For 12 sheets that contain tin we compute the layer spacing and mean nearest-neighbour distance with rev-vdW-DF2 in Quantum ESPRESSO 7.5. The table gives the values.

```
crystal,form,layer spacing (Å),mean nearest-neighbour distance (Å)
SnSe,3 layers,5.8256,2.7581
SnTe,3 layers,8.3335,2.9591
InSnBiTe4,2 layers,13.7883,3.0548
SnPb3O4,2 layers,5.1296,2.2789
PtSn3Se8,2 layers,5.9012,2.6212
TaSn3Se8,2 layers,6.1708,2.6346
SnO,4 layers,4.8876,2.2501
GeSn2Se6,2 layers,6.1302,2.6263
SnBiSbS4,2 layers,12.6598,2.7857
ZrSn3S8,2 layers,5.8961,2.5799
Sn2SeS,4 layers,5.8223,2.6642
GeSnPb2S4,2 layers,11.3419,2.6008
```

In most cases a larger layer spacing comes with a larger mean nearest-neighbour distance. A comparison of GeSnPb2S4 and SnSe runs against this tendency. GeSnPb2S4 has the larger layer spacing of the two (11.3419 Å against 5.8256 Å), while its mean nearest-neighbour distance (2.6008 Å) is smaller than that of SnSe (2.7581 Å). PtSn3Se8 and Sn2SeS also depart from the tendency. PtSn3Se8 has the larger layer spacing of the two, at 5.9012 Å against 5.8223 Å, yet its mean nearest-neighbour distance of 2.6212 Å is smaller than the 2.6642 Å of Sn2SeS.